**Table of densities of states near the Fermi level for crystals of four elements**

The densities of states near the Fermi level listed here for 8 crystals of four elements are calculated values (revPBE, GPAW 26.7.0). Relaxation of the structures had been done earlier, with rev-vdW-DF2. Unlike the other columns, the mean atomic mass is fixed by the formula alone.

```
crystal     structure  DOS within 0.2 eV of the Fermi level (states/eV per atom)  mean atomic mass (u)
GaBSbN           Pmm2                                                      0.194                  54.1
Zr2Te2SeS        P3m1                                                      0.208                  91.4
AlAuTeSe       P4/nmm                                                      0.233                 107.6
GaGe2SbTe5       P3m1                                                      0.278                 108.3
Si2GeSnC2        P3m1                                                      0.302                  45.3
ZrPtMoSe6          R3                                                      0.415                  95.1
TiPtMoSe6          R3                                                      0.435                  90.3
HfPtMoSe6          R3                                                      0.792                 104.8
```

No consistent trend links mean atomic mass and density of states near the Fermi level in these data. Averaged over the 3 crystals that contain molybdenum, the density of states near the Fermi level is 0.547 states/eV per atom, against 0.243 states/eV per atom for the rest.

In the series TiPtMoSe6 0.435 states/eV per atom, ZrPtMoSe6 0.415 states/eV per atom, HfPtMoSe6 0.792 states/eV per atom, where one element moves down its group, the density of states near the Fermi level does not change in one direction only. HfPtMoSe6 has the highest density of states near the Fermi level in the table (0.792 states/eV per atom), and GaBSbN has the lowest density of states near the Fermi level (0.194 states/eV per atom).